Table of density, formation energy and volume per atom for crystals that contain carbon

The table below lists 7 crystals that contain carbon. For each crystal it gives the density, formation energy and volume per atom. All values were calculated with mBEEF in VASP 6.6.1.

| crystal | structure | density (g/cm³) | formation energy (eV/atom) | volume per atom (Å³) |
|---|---|---|---|---|
| TaNbWC3 | P3m1 | 12.8 | -0.2632 | 10.682 |
| TaC | zinc blende | 11.7 | -0.0948 | 13.733 |
| Hf2Nb4C3 | C2/m | 9.8 | -0.5986 | 14.441 |
| Nb4VC2N3 | P-6m2 | 7.7 | -0.7865 | 10.539 |
| Mn2C | I4/mcm | 7.6 | 0.3425 | 8.913 |
| Zr2VC3 | P-3m1 | 6.5 | -0.7291 | 11.512 |
| Al2TeC | P-4m2 | 4.3 | -0.1618 | 18.578 |

The formation energy is highest for Mn2C. Its value is 0.3425 eV/atom. The formation energy is lowest for Nb4VC2N3. Its value is -0.7865 eV/atom. Sorting the crystals by formation energy does not sort them by density. No clear link between the two appears here. Let us compare averages. The 3 crystals that contain niobium have a mean formation energy of -0.5494 eV/atom. The rest have a mean formation energy of -0.1608 eV/atom.